## Effective electron mass, effective hole mass and minimum direct gap of crystals that contain zinc

For 9 crystals that contain zinc, the effective electron mass, effective hole mass and minimum direct gap were calculated with PBEsol using VASP 6.6.1, and the results are given below.

```
crystal	electron mass (mₑ)	hole mass (mₑ)	minimum direct gap (eV)
MgZn4CdO6 (P3m1)	0.14	0.6	0.3
MgZn5O6 (C222)	0.18	0.5	1.0
Zn2Cd3Se2S3 (R3m)	0.10	0.2	1.0
MgZnCd2Se4 (P222_1)	0.10	0.3	1.1
ZnPbSe2 (P-4m2)	0.28	0.4	1.1
ZnAlAsSe (R3m)	0.11	0.2	1.3
MgZn3CdS5 (R3m)	0.17	0.5	1.6
KZnInH6 (P-6m2)	0.46	1.0	1.6
MgZn3Se2S2 (Cmm2)	0.15	0.4	1.7
```

Averaged over the 4 crystals that contain cadmium, the effective electron mass was 0.13 mₑ. For the remaining crystals the mean was 0.24 mₑ. Crystals with a larger effective hole mass mostly had a larger effective electron mass as well. MgZn4CdO6 was an exception when compared with ZnPbSe2. Its effective hole mass was larger, 0.6 mₑ against 0.4 mₑ, and yet its effective electron mass was smaller, 0.14 mₑ against 0.28 mₑ.